Results for crystals that contain molybdenum: formation energy and mean nearest-neighbour distance

This table holds calculated formation energy and mean nearest-neighbour distance for 13 crystals that contain molybdenum. The method was r2SCAN+D3(BJ), run in the unnamed plane-wave code. The mean atomic mass comes from the formula alone. No calculation is needed for it.

```json
[
  {"crystal": "Mo4Te3Se5 (Pm)", "formation energy (eV/atom)": -0.567, "mean nearest-neighbour distance (Å)": 2.57, "mean atomic mass (u)": 97},
  {"crystal": "WMo3Se8 (Imm2)", "formation energy (eV/atom)": -0.719, "mean nearest-neighbour distance (Å)": 2.52, "mean atomic mass (u)": 92},
  {"crystal": "Hf2WMoSe3S5 (Pm)", "formation energy (eV/atom)": -1.089, "mean nearest-neighbour distance (Å)": 2.48, "mean atomic mass (u)": 86},
  {"crystal": "ReMoSeS3 (Pm)", "formation energy (eV/atom)": -0.673, "mean nearest-neighbour distance (Å)": 2.40, "mean atomic mass (u)": 76},
  {"crystal": "ReMo3Se2S6 (Cm)", "formation energy (eV/atom)": -0.829, "mean nearest-neighbour distance (Å)": 2.41, "mean atomic mass (u)": 69},
  {"crystal": "NbMoSe2S2 (Pm)", "formation energy (eV/atom)": -1.008, "mean nearest-neighbour distance (Å)": 2.46, "mean atomic mass (u)": 68},
  {"crystal": "TaWMo2S8 (Imm2)", "formation energy (eV/atom)": -1.095, "mean nearest-neighbour distance (Å)": 2.41, "mean atomic mass (u)": 68},
  {"crystal": "VMo3Te2S6 (Pm)", "formation energy (eV/atom)": -0.796, "mean nearest-neighbour distance (Å)": 2.44, "mean atomic mass (u)": 66},
  {"crystal": "Nb2W2MoS10 (Cm)", "formation energy (eV/atom)": -1.124, "mean nearest-neighbour distance (Å)": 2.41, "mean atomic mass (u)": 65},
  {"crystal": "ReMo3S8 (Imm2)", "formation energy (eV/atom)": -0.910, "mean nearest-neighbour distance (Å)": 2.39, "mean atomic mass (u)": 61},
  {"crystal": "TaMo3S8 (Imm2)", "formation energy (eV/atom)": -1.112, "mean nearest-neighbour distance (Å)": 2.41, "mean atomic mass (u)": 60},
  {"crystal": "NbWMo2S8 (Imm2)", "formation energy (eV/atom)": -1.096, "mean nearest-neighbour distance (Å)": 2.41, "mean atomic mass (u)": 60},
  {"crystal": "VWMo2S8 (Imm2)", "formation energy (eV/atom)": -1.048, "mean nearest-neighbour distance (Å)": 2.38, "mean atomic mass (u)": 57}
]
```

The mean nearest-neighbour distance ranges from 2.38 Å for VWMo2S8 to 2.57 Å for Mo4Te3Se5. The mean nearest-neighbour distance tends to follow the mean atomic mass. It is mostly larger where the mean atomic mass is higher. ReMoSeS3 and VMo3Te2S6 break the tendency. With 76 u, the mean atomic mass of ReMoSeS3 is higher than the 66 u of VMo3Te2S6. Its mean nearest-neighbour distance, 2.40 Å, is smaller than the 2.44 Å of VMo3Te2S6.